# Calculated density of states near the Fermi level and work function of films that contain zirconium

The following table contains the density of states near the Fermi level and work function of 14 films that contain zirconium. None of the values are measured. They were obtained from calculations with revPBE in SIESTA. Before these calculations, the structures had been relaxed with PBE.

```
crystal            crystal structure                     film  DOS within 0.2 eV of the Fermi level (states/eV per atom)  work function (eV)
ZrZnAgC2(100)                  I-4m2                    8.1 Å                                                       0.29               3.800
ZrTiN2(100)                     Pmmn                    4.6 Å                                                       0.51               2.697
ZrHfN2(010)                     C2/m                    8.1 Å                                                       0.56               2.621
ZrMoTe8(100)                    P422                   19.7 Å                                                       0.62               4.641
ZrMoN2(11-20)                  P-6m2                    3.7 Å                                                       0.66               2.590
ZrHfW2Si4(010)                     –  10 Å, Hf at the surface                                                       0.67               3.278
ZrWSi2(010)                        –  10 Å, Zr at the surface                                                       0.67               3.055
Zr3PtRuW2Si2(010)                  –  12 Å, Pt at the surface                                                       0.71               3.558
Zr3RuW2Si3(010)                    –  12 Å, Si at the surface                                                       0.75               3.410
ZrTi7N4(010)                    Amm2                   10.5 Å                                                       0.83               2.793
ZrTaW2Si4(010)                     –  10 Å, Ta at the surface                                                       0.86               3.715
Zr3TiRuW2Si2(010)                  –  12 Å, Ti at the surface                                                       0.88               2.929
ZrTiGe2(11-20)                  R-3m                    3.8 Å                                                       0.90               4.004
ZrNi(001)                       Cmcm                    6.1 Å                                                       1.08               3.101
```

In this set, ZrNi(001) stands at the top in density of states near the Fermi level, with 1.08 states/eV per atom, and ZrZnAgC2(100) at the bottom, with 0.29 states/eV per atom. No clear connection between the density of states near the Fermi level and the work function can be seen among these crystals.